Surface energy and mean nearest-neighbour distance across films with (100) faces

Here we have 16 films with (100) faces, and for each one the surface energy and mean nearest-neighbour distance were calculated with SevenNet-l3i5, using SevenNet.

| crystal | crystal structure | film | surface energy (J/m²) | mean nearest-neighbour distance (Å) |
|---|---|---|---|---|
| Ga2Te5(100) | I4/m | 11.8 Å | 0.09 | 2.7020 |
| NbMo(100) | Cmmm | 8.1 Å | 2.55 | 2.6937 |
| NbWSi4(100) | C2/m | 16.1 Å | 1.58 | 2.6326 |
| HfSi(100) | Pnma | 10.2 Å | 2.24 | 2.5783 |
| GaIn2As3(100) | Imm2 | 6.3 Å | 0.47 | 2.5463 |
| AlGa2SbAs2(100) | I-4m2 | 8.2 Å | 0.52 | 2.4981 |
| ThMn2Ge2(100) | I4/mmm | 8.0 Å | 1.41 | 2.4921 |
| CuSe2(100) | Pnnm | 9.9 Å | 0.21 | 2.4056 |
| CoNiPt(100) | Imm2 | 5.3 Å | 2.44 | 2.3981 |
| NiRhAs(100) | P4/nmm | 5.3 Å | 1.19 | 2.3807 |
| CoGe(100) | C2/m | 11.4 Å | 1.60 | 2.3732 |
| CoPdGe2(100) | P2_1 | 9.5 Å | 0.83 | 2.3614 |
| NiGe(100) | Pnma | 5.4 Å | 1.14 | 2.3461 |
| HfTiO4(100) | Pmn2_1 | 3.9 Å | 0.42 | 1.8462 |
| GeO2(100) | rutile | 4.5 Å | 0.75 | 1.8375 |
| SiGeO4(100) | Pmn2_1 | 7.0 Å | 2.11 | 1.7761 |

If you try to line up the surface energies against the mean nearest-neighbour distances, no clear pattern comes out for these crystals.